Poisson's ratio and Young's modulus of crystals of space group P4/nmm

The table holds the Poisson's ratio and Young's modulus of 7 crystals of space group P4/nmm. All values are my own calculations with PBEsol, run in SIESTA.

| crystal | Poisson's ratio | Young's modulus (GPa) |
|---|---|---|
| SrMgSi | 0.21 | 80 |
| WS3 | 0.32 | 38 |
| KNaTe | 0.27 | 25 |
| BaMgSi | 0.22 | 63 |
| SrCaO2 | 0.22 | 171 |
| WO3 | 0.27 | 257 |
| MoO3 | 0.24 | 200 |

As far as I can tell, the Poisson's ratio and the Young's modulus vary independently in this table.